# Table of maximum atomic spin moments for crystals of three elements

For 9 crystals of three elements, the maximum atomic spin moments were calculated with r2SCAN using VASP, and the results are given in the following table. Before these calculations, the structures had been relaxed using PBE. The mean atomic mass given in the table was not a result of the calculations but followed from the chemical formula.

| crystal | structure | max. spin moment of an atom (μB) | mean atomic mass (u) |
|---|---|---|---|
| CaNi2O4 | I4_1/a | 0.86 | 32 |
| Mn3Cu3Sn2 | Amm2 | 3.58 | 74 |
| ScCo4Si | P-6m2 | 1.77 | 51 |
| NdSiGe | Imma | 2.94 | 82 |
| GdPtBi | half-Heusler | 6.82 | 187 |
| MgCr4Te8 | R-3m | 3.30 | 96 |
| YCrO3 | Pnma | 2.83 | 38 |
| CaEuAl8 | Cmmm | 6.51 | 41 |
| ZnCoO2 | R-3m | 2.66 | 39 |

Of the crystals in the table, GdPtBi had the largest maximum atomic spin moment, at 6.82 μB, and CaNi2O4 the smallest, at 0.86 μB. On the whole, where the maximum atomic spin moment was larger, the mean atomic mass was higher too. Compared with NdSiGe, CaEuAl8 had a larger maximum atomic spin moment, 6.51 μB against 2.94 μB, and yet a lower mean atomic mass, 41 u against 82 u, contrary to the tendency. For the 3 crystals in the table that contain oxygen, the maximum atomic spin moment averaged 2.12 μB. The remaining crystals averaged 4.15 μB.